### Defect formation energy and maximum shift of a host atom across a set of molybdenum interstitials in crystals that contain selenium

Using rev-vdW-DF2 calculations run in VASP, the defect formation energy and maximum shift of a host atom were determined for 7 molybdenum interstitials in crystals that contain selenium. The results are shown below.

```
crystal    crystal structure                             defect  defect formation energy (eV)  max. shift of a host atom (Å)
TaMoTeSe3               P3m1  Mo interstitial, cell of 25 atoms                          1.25                          3.171
Mo2SeS3                 P3m1  Mo interstitial, cell of 25 atoms                          2.80                          0.981
MoTeSe                P6_3mc  Mo interstitial, cell of 25 atoms                          3.01                          1.159
WMoSe4                  Pmmn  Mo interstitial, cell of 25 atoms                          3.29                          1.047
W3MoSe6S2                 Cm  Mo interstitial, cell of 25 atoms                          3.57                          1.038
WMoTe2Se2               P3m1  Mo interstitial, cell of 25 atoms                          4.76                          0.213
Mo2Se3S                 C2/m  Mo interstitial, cell of 25 atoms                          4.95                          0.184
```

Among all entries, the largest maximum shift of a host atom is found for the Mo interstitial in TaMoTeSe3 and the smallest maximum shift of a host atom for the Mo interstitial in Mo2Se3S, with values of 3.171 Å and 0.184 Å respectively. The defect formation energy and the maximum shift of a host atom broadly move in opposite directions. Where the defect formation energy is higher, the maximum shift of a host atom is usually smaller. Comparing the Mo interstitial in WMoSe4 with the Mo interstitial in Mo2SeS3 shows a departure from the tendency: the Mo interstitial in WMoSe4 has the higher defect formation energy (3.29 eV versus 2.80 eV) but the larger maximum shift of a host atom (1.047 Å versus 0.981 Å).

Only neutral defects are treated, and their energies are taken relative to the pure elements with which atoms are exchanged.